# Crystals that contain calcium compared by band gap, volume per atom and bulk modulus

Each of the 20 crystals that contain calcium in the table has its band gap, volume per atom and bulk modulus listed, as calculated with PBEsol in VASP 6.6.1.

```
crystal         structure  band gap (eV)  volume per atom (Å³)  bulk modulus (GPa)
CaLi3          Cu3Au type           0.00                  26.5                14.9
CaPb               P4/mmm           0.00                  28.7                38.0
Ca2Si        antifluorite           0.47                  29.8                39.0
Ca2HgSb           Heusler           0.00                  26.9                40.6
Ca2MgCd3Sb4            Cm           0.32                  27.9                44.6
BaCa2PbO           P4/mmm           0.00                  26.0                48.3
CaH2                 Pnma           2.80                  11.4                50.2
CaGe2           CdI2 type           0.00                  22.5                54.0
CaGa2         cubic Laves           0.00                  20.0                56.0
SrCa2S3             P-3m1           2.17                  23.8                58.5
Rb2CaZnF6          P4/mmm           4.67                  15.8                60.8
Ca6GeSnO2           Fm-3m           0.00                  21.1                61.6
Ca6SiSnO2           Fm-3m           0.00                  21.1                62.5
Ca2MgAsN           P4/mmm           0.00                  18.9                72.5
CaMoO4           I4_1/amd           3.75                  14.8                77.8
CaAgP               P-62m           0.00                  19.2                77.9
CaCoNiGe2           I-4m2           0.00                  15.9               100.3
CaZnO2              P-6m2           0.76                  13.8               112.0
CaPbO3                R-3           1.53                  14.4               112.9
CaAl2SnO6             R-3           4.02                  12.4               120.7
```

CaAl2SnO6 tops the table in bulk modulus with 120.7 GPa, while CaLi3 comes last with 14.9 GPa. The volume per atom and the bulk modulus tend to move in opposite directions: a larger volume per atom usually comes with a lower bulk modulus.

Compare CaAgP with CaH2. With 19.2 Å³, CaAgP has a larger volume per atom than CaH2 (11.4 Å³), and still its bulk modulus of 77.9 GPa is higher than that of CaH2, which is 50.2 GPa. Averaged over the 7 crystals that contain oxygen, the bulk modulus is 85.1 GPa, against 54.4 GPa for the rest.